The table lists the surface energy and mean nearest-neighbour distance of 7 films that contain oxygen, calculated at the PET-OMAD-S level with UPET.

| crystal | crystal structure | film | surface energy (J/m²) | mean nearest-neighbour distance (Å) |
|---|---|---|---|---|
| CdO(001) | rock salt | 9.4 Å | 0.638 | 2.34 |
| MgZnO2(110) | P4/mmm | 6.4 Å | 0.821 | 2.11 |
| MgO(001) | rock salt | 12.8 Å | 0.963 | 2.10 |
| NiO(110) | rock salt | 5.7 Å | 0.984 | 1.96 |
| LiNbO3(11-20) | R3c | 10.3 Å | 1.110 | 1.88 |
| GeO2(0001) | P3_221 | 5.8 Å | 1.708 | 1.70 |
| RuO2(110) | Pa-3 | 5.1 Å | 1.965 | 1.88 |

- The highest surface energy in the table, 1.965 J/m², belongs to RuO2(110), and the lowest, 0.638 J/m², to CdO(001).
- The data indicate an inverse tendency: where the surface energy is higher, the mean nearest-neighbour distance is mostly smaller.
- This tendency is not without exceptions. Although RuO2(110) has the higher surface energy (1.965 J/m² against 1.708 J/m² for GeO2(0001)), its mean nearest-neighbour distance of 1.88 Å is larger than that of GeO2(0001), 1.70 Å.